### Calculated values of bulk modulus and estimated Vickers hardness: crystals that contain aluminium

For each of the 13 crystals that contain aluminium below, the bulk modulus and estimated Vickers hardness were calculated with r2SCAN+D3(BJ), using GPAW 26.7.0.

| crystal | structure | bulk modulus (GPa) | estimated Vickers hardness (GPa) |
|---|---|---|---|
| AlIn3Sb4 | Pmm2 | 49 | 4 |
| AlGaInSb3 | P3m1 | 52 | 4 |
| AlGa2Sb3 | I-4m2 | 57 | 5 |
| AlIn3As4 | Pmm2 | 65 | 5 |
| AlGaSbAs | Pmm2 | 66 | 6 |
| AlGaInAs3 | P3m1 | 71 | 6 |
| AlGaSbP | Pmm2 | 72 | 6 |
| AlGa2As3 | I-4m2 | 78 | 7 |
| AlAs | wurtzite | 79 | 7 |
| AlP | wurtzite | 93 | 8 |
| AlGa2P3 | I-4m2 | 93 | 8 |
| AlBAs2 | R3m | 94 | 10 |
| AlBP2 | R3m | 111 | 12 |

On the whole, the estimated Vickers hardness tends to be higher where the bulk modulus is higher. AlBP2 has the highest bulk modulus in the table, at 111 GPa, while AlIn3Sb4 has the lowest, at 49 GPa.